What the table holds is the work function, density of states near the Fermi level and surface energy of 11 films with (110) faces, and every value comes from a PBEsol calculation run in VASP 6.6.1.

```
crystal          crystal structure    film  work function (eV)  DOS within 0.2 eV of the Fermi level (states/eV per atom)  surface energy (J/m²)
Al5Cu3Ru2(110)                C2/m  11.9 Å                4.56                                                       0.39                    1.9
TiAl2Cu(110)                P4/mmm   4.0 Å                4.08                                                       0.97                    1.6
HfTa2C3(110)                I4/mmm   6.7 Å                3.34                                                       0.22                    1.7
FeCoPd(110)                   I4mm   7.8 Å                4.79                                                       1.09                    2.2
ZrTiSi2Ge2(110)               F222   4.3 Å                4.31                                                       0.53                    1.4
Ta3Co2Mo(110)                 Fmm2   6.4 Å                4.48                                                       1.16                    3.1
CdO(110)                 rock salt   5.0 Å                4.91                                                       0.31                    1.4
Pt(110)                        fcc  20.8 Å                5.36                                                       1.79                    2.3
NiSi(110)                     Pmmn   8.8 Å                4.86                                                       0.25                    1.2
PtRh(110)                   P4/mmm   3.8 Å                5.68                                                       1.80                    2.5
ScInCu2(110)               Heusler   8.9 Å                4.03                                                       0.57                    1.5
```

Broadly, crystals with a higher surface energy also have a higher density of states near the Fermi level, though not every pair follows this. Not every pair fits. With 1.7 J/m², HfTa2C3(110) has a higher surface energy than ZrTiSi2Ge2(110) (1.4 J/m²), and still its density of states near the Fermi level of 0.22 states/eV per atom is lower than that of ZrTiSi2Ge2(110), 0.53 states/eV per atom.